Results for point defects in crystals that contain tellurium: maximum gap near the Fermi level and substitution energy

For this sheet I ran PBE calculations in VASP 6.6.1 on 18 point defects in crystals that contain tellurium. The table gives the resulting maximum gap near the Fermi level and substitution energy.

| crystal | crystal structure | defect | max. gap near the Fermi level (eV) | substitution energy (eV) |
|---|---|---|---|---|
| Zn4TeS3 | P-43m | Sb-doped, cell of 32 atoms | 0.930 | 2.0 |
| Bi2Sb4Te3Se6 | – | S-doped, sheet, cell of 30 atoms | 0.804 | 0.1 |
| GeSn2Te2S | P3m1 | Bi-doped, cell of 24 atoms | 0.385 | 0.3 |
| ScBiTeO2 | I4mm | Ge-doped, cell of 25 atoms | 0.611 | 0.1 |
| Zr2TeSO2 | P2_1 | Br-doped, cell of 24 atoms | 1.542 | 1.2 |
| SrAlGaTe4 | I222 | Cs-doped, cell of 28 atoms | 0.921 | 2.2 |
| MgTe | wurtzite | I-doped, −0.5% biaxial strain in the (0001) plane, cell of 36 atoms | 2.260 | 1.5 |
| Zn2Cd2Te3Se | R3m | P-doped, cell of 32 atoms | 0.643 | 1.8 |
| ZnHg2Te3 | C2 | In-doped, cell of 24 atoms | 0.246 | 0.2 |
| Cd5Te4Se | Cm | S-doped, cell of 30 atoms | 0.476 | −0.2 |
| ZnTe | zinc blende | In-doped, cell of 32 atoms | 0.838 | 1.2 |
| BiSbTe2Se | – | I-doped, sheet, cell of 20 atoms | 0.525 | 0.2 |
| GaInTe2 | – | Cd-doped, sheet, cell of 36 atoms | 0.817 | 0.5 |
| Ge2SnTe2Se | P3m1 | Br-doped, cell of 24 atoms | 0.529 | 0.5 |
| Al4Te2SeS | Pm | As-doped, cell of 32 atoms | 1.114 | 1.8 |
| Zn5Te3Se2 | I-4m2 | I-doped, cell of 30 atoms | 0.759 | 1.1 |
| Mg4TeSe3 | R3m | Br-doped, −3% biaxial strain in the (0001) plane, cell of 32 atoms | 1.076 | 1.7 |
| MgMnTe2 | P-4m2 | Ga-doped, cell of 32 atoms | 1.033 | 1.6 |

- Crystals with a larger maximum gap near the Fermi level mostly have a higher substitution energy as well.
- One counterexample is I-doped MgTe compared with Cs-doped SrAlGaTe4. Its maximum gap near the Fermi level is larger (2.260 eV versus 0.921 eV), while its substitution energy is lower (1.5 eV versus 2.2 eV).
- Split into two groups, the table gives a mean substitution energy of 0.1 eV for the 3 crystals that contain bismuth and 1.2 eV for all others.
- Among these crystals, the substitution energy of Cs-doped SrAlGaTe4 is highest, at 2.2 eV, while that of S-doped Cd5Te4Se is lowest, at −0.2 eV.

All defects here are neutral. Their energies refer to atoms exchanged with the pure elements.